Indium vacancies: defect formation energy, outward shift of the neighbours and maximum shift of a host atom

What follows is a table of defect formation energy, outward shift of the neighbours and maximum shift of a host atom for 13 indium vacancies, computed with r2SCAN in the unnamed code.

```
crystal         crystal structure                                      defect  defect formation energy (eV)  mean outward shift of neighbours (Å)  max. shift of a host atom (Å)
In7SbAs6                    I-4m2  In vacancy (site 4 of 4), cell of 27 atoms                         2.883                                 -0.53                            0.7
In4SbAs3                       Cm  In vacancy (site 5 of 6), cell of 31 atoms                         2.992                                 -0.37                            0.7
La2InNi2                   P4/mbm                In vacancy, cell of 29 atoms                         1.647                                  0.10                            0.4
InAlN2                      I-42d                In vacancy, cell of 31 atoms                         6.036                                  0.33                            0.3
In2Ag3Au3                    Pmm2                In vacancy, cell of 31 atoms                         0.164                                 -0.08                            0.3
Ba4Mg2In2Si3Ge               Fmm2                In vacancy, cell of 23 atoms                         1.684                                  0.04                            0.3
In3Te4                      Fd-3m  In vacancy (4-fold site), cell of 27 atoms                        -0.050                                 -0.06                            0.2
YInN2                      P4/mmm                In vacancy, cell of 31 atoms                         4.167                                  0.21                            0.2
AlGaIn2N4                    P3m1  In vacancy (site 1 of 2), cell of 31 atoms                         6.021                                  0.12                            0.2
Sc4In3N7                     C2/m  In vacancy (site 2 of 2), cell of 27 atoms                         5.207                                  0.12                            0.2
InN                     rock salt                In vacancy, cell of 31 atoms                         4.578                                  0.16                            0.2
Sc2InN3                     P-3m1                In vacancy, cell of 47 atoms                         5.420                                  0.10                            0.1
ScInTe2                       R3m                In vacancy, cell of 27 atoms                         0.172                                  0.00                            0.1
```

For the In vacancy in In3Te4 the defect formation energy is -0.050 eV, the lowest in the set, whereas the In vacancy in InAlN2 reaches 6.036 eV, the highest. In general, a higher defect formation energy comes with a larger outward shift of the neighbours in this table. Not every crystal follows the trend. For the In vacancy in In7SbAs6 the defect formation energy is 2.883 eV, higher than the -0.050 eV of the In vacancy in In3Te4, and still its outward shift of the neighbours (-0.53 Å) is smaller than that of the In vacancy in In3Te4 (-0.06 Å). One more exception concerns the In vacancy in In4SbAs3 and the In vacancy in La2InNi2. The defect formation energy is 2.992 eV for the In vacancy in In4SbAs3 and 1.647 eV for the In vacancy in La2InNi2, so the defect formation energy of the In vacancy in In4SbAs3 is higher. Even so, the In vacancy in In4SbAs3 ends up with an outward shift of the neighbours of -0.37 Å, which is smaller than the 0.10 Å of the In vacancy in La2InNi2. Splitting the table, the 6 crystals that contain nitrogen average 5.238 eV in defect formation energy, and the others 1.356 eV. Defect energies are for the neutral state, taking the pure elements as the source and sink of atoms.